Computed work function and density of states near the Fermi level of films that contain titanium

The data set covers 18 films that contain titanium. For each crystal it gives work function and density of states near the Fermi level, calculated with PBE using GPAW. The input structures had been relaxed with PBEsol.

```
crystal          crystal structure                     film  work function (eV)  DOS within 0.2 eV of the Fermi level (states/eV per atom)
ZrTiSi2(010)                Pmn2_1                   13.4 Å               2.632                                                      0.535
TiN(001)                 rock salt                    4.2 Å               2.673                                                      0.532
ZrTiNbN3(010)                 Imm2                    6.6 Å               2.741                                                      0.378
Ti2N(001)                 I4_1/amd                   13.2 Å               3.554                                                      0.577
TiSiGe(001)                   C2/c                    8.6 Å               3.860                                                      0.851
Ti2Si3Ge(001)                 P2/c                    6.4 Å               3.885                                                      0.836
TiPtSi2(010)                     –  11 Å, Si at the surface               3.945                                                      0.747
TiGa(110)                   P4/mmm                    9.8 Å               4.030                                                      0.797
TiAl(110)                   P4/mmm                   11.9 Å               4.060                                                      0.912
HfTiC2(110)                 P4/mmm                    6.7 Å               4.075                                                      0.201
ZrTiC2(010)                   Pmmn                    6.8 Å               4.099                                                      0.187
TiH2(101)                   I4/mmm                    5.0 Å               4.128                                                      0.670
HfTiSi3Ge(100)                  C2                    4.3 Å               4.227                                                      0.612
Ti3Sn(001)                    Cmcm                    9.4 Å               4.261                                                      1.364
HfTiCu2Ge2(100)               I4mm                    7.4 Å               4.332                                                      0.621
TiAl2Cu(100)                Pmn2_1                    6.2 Å               4.367                                                      0.667
TiSi2(010)                    Fddd                    4.1 Å               4.388                                                      0.738
TiAu4(001)                    I4/m                    4.0 Å               4.727                                                      0.711
```

Sorting by density of states near the Fermi level gives no clear order in work function. The mean work function is 2.989 eV for the 3 crystals that contain nitrogen. For the remaining crystals it is 4.068 eV. The work function ranges from 2.632 eV for ZrTiSi2(010) to 4.727 eV for TiAu4(001).